Here are 8 crystals of four elements, each with its shear modulus and density as calculated with PET-MAD-S 1.6+D3(BJ) in UPET 0.3.1.

\begin{tabular}{lrrr}
\hline
crystal & structure & shear modulus (GPa) & density (g/cm³) \\
\hline
Sc4AlGa3N8 & Cm & 146 & 5.451 \\
Zn2SiGeN4 & Pc & 112 & 5.583 \\
TaReMo2S8 & Pmm2 & 42 & 6.254 \\
Al2Ga3Sb3As2 & Imm2 & 34 & 4.954 \\
ScAg2AsS4 & P2/m & 22 & 5.077 \\
ZrHfSeS3 & Pm & 22 & 5.286 \\
Mg4Te2SeS & Pmm2 & 16 & 3.403 \\
CsRbSnCl6 & F-43m & 9 & 3.462 \\
\hline
\end{tabular}

There is a clear tendency here. Where the density is higher, the shear modulus is usually higher too. TaReMo2S8 and Sc4AlGa3N8 are an exception. TaReMo2S8 has a higher density than Sc4AlGa3N8 (6.254 g/cm³ and 5.451 g/cm³), but a lower shear modulus (42 GPa and 146 GPa).